## Density of states near the Fermi level, Fermi velocity and maximum zone-centre phonon frequency without LO shift for a set of crystals of two elements

Calculations with HSE06 in the unnamed code were carried out for 11 crystals of two elements. The table gives the resulting density of states near the Fermi level, Fermi velocity and maximum zone-centre phonon frequency without LO shift.

```json
[
  {"crystal": "GaBi (rock salt)", "DOS within 0.2 eV of the Fermi level (states/eV per atom)": 0.5, "mean Fermi velocity (×10⁵ m/s)": 13.56, "max. phonon at Γ, no LO shift (cm⁻¹)": 108.1},
  {"crystal": "PdSn2 (fluorite)", "DOS within 0.2 eV of the Fermi level (states/eV per atom)": 0.3, "mean Fermi velocity (×10⁵ m/s)": 11.72, "max. phonon at Γ, no LO shift (cm⁻¹)": 140.8},
  {"crystal": "TaMo (CsCl type)", "DOS within 0.2 eV of the Fermi level (states/eV per atom)": 0.6, "mean Fermi velocity (×10⁵ m/s)": 8.18, "max. phonon at Γ, no LO shift (cm⁻¹)": 229.4},
  {"crystal": "GaSb (rock salt)", "DOS within 0.2 eV of the Fermi level (states/eV per atom)": 0.5, "mean Fermi velocity (×10⁵ m/s)": 12.43, "max. phonon at Γ, no LO shift (cm⁻¹)": 114.3},
  {"crystal": "Au3Pt (Cu3Au type)", "DOS within 0.2 eV of the Fermi level (states/eV per atom)": 0.3, "mean Fermi velocity (×10⁵ m/s)": 9.07, "max. phonon at Γ, no LO shift (cm⁻¹)": 154.4},
  {"crystal": "PtAs (NiAs type)", "DOS within 0.2 eV of the Fermi level (states/eV per atom)": 0.4, "mean Fermi velocity (×10⁵ m/s)": 7.82, "max. phonon at Γ, no LO shift (cm⁻¹)": 183.1},
  {"crystal": "Cu2C (antifluorite)", "DOS within 0.2 eV of the Fermi level (states/eV per atom)": 0.4, "mean Fermi velocity (×10⁵ m/s)": 8.82, "max. phonon at Γ, no LO shift (cm⁻¹)": 345.0},
  {"crystal": "Pd3Pt (Cu3Au type)", "DOS within 0.2 eV of the Fermi level (states/eV per atom)": 1.3, "mean Fermi velocity (×10⁵ m/s)": 3.27, "max. phonon at Γ, no LO shift (cm⁻¹)": 219.2},
  {"crystal": "RhSn2 (fluorite)", "DOS within 0.2 eV of the Fermi level (states/eV per atom)": 0.3, "mean Fermi velocity (×10⁵ m/s)": 9.90, "max. phonon at Γ, no LO shift (cm⁻¹)": 165.2},
  {"crystal": "Al2Co (antifluorite)", "DOS within 0.2 eV of the Fermi level (states/eV per atom)": 0.5, "mean Fermi velocity (×10⁵ m/s)": 7.44, "max. phonon at Γ, no LO shift (cm⁻¹)": 333.9},
  {"crystal": "GaAs (rock salt)", "DOS within 0.2 eV of the Fermi level (states/eV per atom)": 0.5, "mean Fermi velocity (×10⁵ m/s)": 9.85, "max. phonon at Γ, no LO shift (cm⁻¹)": 108.2}
]
```

The highest maximum zone-centre phonon frequency without LO shift in the table belongs to Cu2C, at 345.0 cm⁻¹. The lowest belongs to GaBi, at 108.1 cm⁻¹. The Fermi velocity and the maximum zone-centre phonon frequency without LO shift tend to move in opposite directions: where the Fermi velocity is higher, the maximum zone-centre phonon frequency without LO shift is mostly lower. Comparing Cu2C with Pd3Pt gives a counterexample. The Fermi velocity is higher for Cu2C (8.82 ×10⁵ m/s against 3.27 ×10⁵ m/s), while the maximum zone-centre phonon frequency without LO shift is higher (345.0 cm⁻¹ against 219.2 cm⁻¹).